# Transverse speed of sound, elastic constant C12 and volume per atom for a set of crystals that contain tin

For 6 crystals that contain tin, the following table gives the transverse speed of sound, elastic constant C12 and volume per atom as calculated with PBE in SIESTA 5.4.2.

\begin{tabular}{lrrrr}
\hline
crystal & structure & transverse speed of sound (km/s) & C12 (GPa) & volume per atom (Å³) \\
\hline
Li2SnN2 & P-3m1 & 4.144 & 67 & 10.623 \\
Fe3SnC & Pm-3m & 3.753 & 116 & 11.267 \\
ZrPdSn & half-Heusler & 2.609 & 88 & 21.874 \\
MgCuSn & half-Heusler & 2.600 & 44 & 20.347 \\
SnTe & rock salt & 2.200 & 5 & 33.213 \\
SnF2 & fluorite & 1.742 & 57 & 16.782 \\
\hline
\end{tabular}

The elastic constant C12 is highest for Fe3SnC, at 116 GPa, and lowest for SnTe, at 5 GPa. In most cases, a crystal with a higher transverse speed of sound also has a higher elastic constant C12. An exception is Li2SnN2: its transverse speed of sound of 4.144 km/s is higher than that of Fe3SnC (3.753 km/s), while its elastic constant C12 of 67 GPa is lower than that of Fe3SnC (116 GPa).